So far, 8 gallium-doped crystals have been calculated with PET-OMAD-S in UPET 0.3.1, and their distance to the site's neighbours and change in volume per atom are listed in the table.

\begin{tabular}{lrrrr}
\hline
crystal & crystal structure & defect & mean distance to neighbours (Å) & change in volume (\%) \\
\hline
MoSiC2 & R3m & Ga-doped, cell of 28 atoms & 2.0206 & 1.521 \\
MgZnSe2 & R-3m & Ga-doped, cell of 28 atoms & 2.6462 & 0.538 \\
Si3Ge2 & R-3m & Ga-doped, cell of 30 atoms & 2.4128 & 0.454 \\
SiGe3 & Pmn2\_1 & Ga-doped, cell of 32 atoms & 2.4196 & 0.386 \\
NiSi2 & fluorite & Ga-doped, cell of 24 atoms & 2.3839 & 0.317 \\
Zn3P2 & P4\_2/nmc & Ga-doped, cell of 40 atoms & 2.4196 & 0.187 \\
InRh & CsCl type & Ga-doped, cell of 32 atoms & 2.6776 & -1.018 \\
In & fcc & Ga-doped, cell of 27 atoms & 3.2615 & -1.050 \\
\hline
\end{tabular}

- For distance to the site's neighbours, the range runs from 2.0206 Å for Ga-doped MoSiC2 up to 3.2615 Å for Ga-doped In.
- In general, the distance to the site's neighbours is smaller where the change in volume per atom is larger, with some exceptions.
- For Ga-doped MgZnSe2 and Ga-doped NiSi2, things go the other way: Ga-doped MgZnSe2 leads in change in volume per atom with 0.538 % against 0.317 %, but its distance to the site's neighbours is larger, at 2.6462 Å compared with 2.3839 Å.
- The 4 crystals that contain silicon have a mean distance to the site's neighbours of 2.3092 Å, and the others one of 2.7512 Å.